**Table of elastic constant C13, transverse speed of sound and density: crystals that contain indium**

The table collects calculated elastic constant C13, transverse speed of sound and density for 15 crystals that contain indium. The method was SevenNet-0, and the program SevenNet.

| crystal | C13 (GPa) | transverse speed of sound (km/s) | density (g/cm³) |
|---|---|---|---|
| GaIn4AsP4 (R3m) | 33.5 | 2.263 | 4.674 |
| AlInSbAs (P3m1) | 35.0 | 1.910 | 4.698 |
| GaIn2As2P (I-4m2) | 39.4 | 2.156 | 5.028 |
| In2SbP (P-4m2) | 34.4 | 1.586 | 5.068 |
| AlGa3In2Sb6 (P3m1) | 28.9 | 1.624 | 5.146 |
| In2BAs2P (I-4m2) | 48.8 | 1.450 | 5.281 |
| ScInCu2O4 (P-3m1) | 98.8 | 2.483 | 5.340 |
| InSb (wurtzite) | 25.7 | 1.543 | 5.373 |
| ScGa2InO6 (P-3m1) | 123.8 | 3.538 | 5.627 |
| GaInCu2O4 (P-3m1) | 107.6 | 2.268 | 6.095 |
| InCuO2 (P6_3/mmc) | 100.5 | 2.141 | 6.146 |
| ScInN2 (P4/mmm) | 136.7 | 3.804 | 6.338 |
| La2AlInO6 (R-3) | 88.6 | 2.735 | 6.691 |
| InAuTeSe (R3m) | 12.6 | 0.999 | 6.849 |
| InNi2AgBi (P3m1) | 67.2 | 1.413 | 9.714 |

No crystal in the table exceeds ScInN2 in transverse speed of sound, which reaches 3.804 km/s there, and none falls below InAuTeSe, at 0.999 km/s. Crystals with a higher elastic constant C13 mostly have a higher transverse speed of sound as well. The tendency has exceptions. One is InNi2AgBi, which has a higher elastic constant C13 than GaIn4AsP4 (67.2 GPa against 33.5 GPa) but a transverse speed of sound of 1.413 km/s, lower than the 2.263 km/s of GaIn4AsP4. The comparison of In2BAs2P with AlGa3In2Sb6 provides a further case. For In2BAs2P the elastic constant C13 is 48.8 GPa, which is higher than the 28.9 GPa found for AlGa3In2Sb6, and yet the transverse speed of sound of In2BAs2P, at 1.450 km/s, is lower than that of AlGa3In2Sb6, at 1.624 km/s. If we separate the 3 crystals that contain scandium from the rest, we find a mean transverse speed of sound of 3.275 km/s for them and of 1.841 km/s for the others.

These calculations cannot tell us whether every crystal listed can be made in practice, and several exist only on paper.